## Results for point defects in crystals that contain iridium: maximum atomic spin moment, change in volume per atom and density of states near the Fermi level

For 9 point defects in crystals that contain iridium, we calculated the maximum atomic spin moment, change in volume per atom and density of states near the Fermi level with PBE, using VASP. The results are collected in the table.

| crystal | crystal structure | defect | max. spin moment of an atom (μB) | change in volume (%) | DOS within 0.4 eV of the Fermi level (states/eV per atom) |
|---|---|---|---|---|---|
| Na2IrO3 | C2/m | 25% Bi | 0.6 | 5.1 | 0.4 |
| Mn3Al3Ir2 | P-6m2 | 16.7% Zn | 3.5 | 0.7 | 0.5 |
| Co3Ir | P6_3/mmc | Pd-doped, cell of 24 atoms | 1.6 | 0.7 | 1.2 |
| Co8Ni3Ir3 | P3m1 | 4.17% Fe | 2.6 | 0.1 | 1.2 |
| Co2NiIr | P3m1 | 11.1% Li | 1.7 | 0.0 | 1.2 |
| CoIr | P4/nmm | 6.25% Mn | 3.1 | -0.4 | 1.2 |
| Ir | hcp | 4.17% Mn | 2.9 | -0.6 | 1.2 |
| IrRu3O8 | Cmmm | V-doped, cell of 24 atoms | 0.3 | -0.7 | 0.6 |
| TiIrO4 | Cmmm | Fe-doped, cell of 24 atoms | 1.4 | -2.2 | 0.4 |

No clear connection between the change in volume per atom and the maximum atomic spin moment can be seen in this table. The change in volume per atom ranges from -2.2 % for Fe-doped TiIrO4 to 5.1 % for Na2IrO3 with 25% Bi.